The table lists the elastic constant C44, mean nearest-neighbour distance and maximum zone-centre phonon frequency without LO shift of 20 crystals of space group P3m1, calculated with PET-OMat-S in UPET.

| crystal | C44 (GPa) | mean nearest-neighbour distance (Å) | max. phonon at Γ, no LO shift (cm⁻¹) |
|---|---|---|---|
| Ti2CrMo5N8 | 185.5 | 2.13 | 627.1 |
| GaBN2 | 124.2 | 1.66 | 1033.4 |
| Co5Ir5Ru2 | 99.8 | 2.56 | 270.0 |
| AlNiPt | 61.2 | 2.49 | 365.8 |
| AgRhIr2 | 53.6 | 2.71 | 206.6 |
| InCuPd2 | 41.5 | 2.69 | 217.3 |
| Ga3AsPN | 41.3 | 2.20 | 547.2 |
| Al4Ni3Cu2Ru | 41.0 | 2.41 | 378.0 |
| Zn5CoO6 | 37.2 | 2.00 | 531.0 |
| AlCoAg | 37.2 | 2.54 | 303.2 |
| Al6As5P | 36.3 | 2.46 | 430.8 |
| Be3HgSeS3 | 32.4 | 2.19 | 599.5 |
| NiRhBiAs | 27.8 | 2.57 | 235.8 |
| Hg8SeS7 | 14.4 | 2.60 | 265.4 |
| ZnHg2Te2S | 13.8 | 2.68 | 238.5 |
| Hg8Se3S5 | 13.4 | 2.62 | 256.4 |
| In3Ag5Au4 | 12.8 | 2.88 | 134.9 |
| CoCuSe2 | 7.9 | 2.33 | 253.5 |
| AlGa2Sb2N | 4.4 | 2.31 | 678.0 |
| InTlSbN | 0.5 | 2.43 | 471.9 |

- In most cases, a crystal whose maximum zone-centre phonon frequency without LO shift is higher has a smaller mean nearest-neighbour distance.
- An exception: AlNiPt, with a higher maximum zone-centre phonon frequency without LO shift than CoCuSe2 (365.8 cm⁻¹ against 253.5 cm⁻¹), has a mean nearest-neighbour distance of 2.49 Å, which is larger than the 2.33 Å of CoCuSe2.
- AlGa2Sb2N and Zn5CoO6 deviate too: the higher maximum zone-centre phonon frequency without LO shift belongs to AlGa2Sb2N (678.0 cm⁻¹, against 531.0 cm⁻¹ for Zn5CoO6), but so does the larger mean nearest-neighbour distance (2.31 Å, against 2.00 Å).
- In the table, GaBN2 has the highest maximum zone-centre phonon frequency without LO shift, at 1033.4 cm⁻¹, and In3Ag5Au4 has the lowest maximum zone-centre phonon frequency without LO shift, at 134.9 cm⁻¹.

It should be kept in mind that these calculations do not decide whether all of the crystals can be made, and that some exist only on paper.